# The surface energy and mean nearest-neighbour distance of films that contain cobalt

This table collects the calculated surface energy and mean nearest-neighbour distance of 8 films that contain cobalt. All values come from CHGNet 0.3.0 calculations carried out in the chgnet package.

| crystal | crystal structure | film | surface energy (J/m²) | mean nearest-neighbour distance (Å) |
|---|---|---|---|---|
| CoPdO2(11-20) | R-3m | 5.7 Å | 0.62 | 1.91 |
| MgCoF4(010) | Cmmm | 13.2 Å | 0.43 | 2.00 |
| Na2CoSnO4(010) | C2/m | 7.9 Å | 0.72 | 2.10 |
| FeCo2Si(110) | Heusler | 7.8 Å | 0.99 | 2.37 |
| Mn2CoNi(110) | P4/mmm | 4.0 Å | 1.27 | 2.40 |
| CoNiPt(11-20) | P3m1 | 5.2 Å | 1.50 | 2.43 |
| Al2CoIr(110) | P4/mmm | 6.2 Å | 1.17 | 2.51 |
| ZrGaCo2(110) | Heusler | 6.3 Å | 1.19 | 2.55 |

There is a general tendency for a higher surface energy to be accompanied by a larger mean nearest-neighbour distance. Mn2CoNi(110) is an exception: its surface energy is higher than that of Al2CoIr(110) (1.27 J/m² against 1.17 J/m²), yet its mean nearest-neighbour distance is smaller (2.40 Å against 2.51 Å). The mean nearest-neighbour distance ranges from 1.91 Å for CoPdO2(11-20) to 2.55 Å for ZrGaCo2(110).